The mean nearest-neighbour distance and formation energy given here for 18 crystals that contain oxygen are calculated values, obtained with MACE-MPA-0 in MACE 0.3.16.

| crystal | structure | mean nearest-neighbour distance (Å) | formation energy (eV/atom) |
|---|---|---|---|
| Y3ScO6 | P-3m1 | 2.220 | -3.49 |
| La2YNbO7 | Ama2 | 2.143 | -3.45 |
| ScTaO4 | I-4m2 | 2.006 | -3.37 |
| YScSi2O7 | C2 | 1.741 | -3.37 |
| Hf2TiGeO8 | P2 | 1.945 | -3.07 |
| Sr3Zr2SnO9 | Cmmm | 2.220 | -3.02 |
| Ta3NbO10 | Cm | 1.953 | -2.96 |
| Zr2SiGeO8 | I-4 | 1.805 | -2.94 |
| SrCaO2 | P4/mmm | 2.515 | -2.93 |
| LiHf2BiO6 | R3 | 2.097 | -2.85 |
| LuTiSeO6 | P312 | 1.981 | -2.38 |
| Ti2Sn3O10 | P-42_1m | 2.010 | -2.35 |
| ZrHfSn2Pb4O12 | Amm2 | 2.147 | -2.09 |
| Ba2Sn3PbO9 | P4/mmm | 2.248 | -2.05 |
| Nd2HgSnO6 | P4/mmm | 2.212 | -1.83 |
| Sr2RuPbO6 | P4/mmm | 2.189 | -1.79 |
| RuSnPb2O6 | C2/m | 2.138 | -1.29 |
| TaAl2N3O | Immm | 1.873 | -0.70 |

The mean nearest-neighbour distance ranges from 1.741 Å for YScSi2O7 to 2.515 Å for SrCaO2. No consistent connection is found here between formation energy and mean nearest-neighbour distance.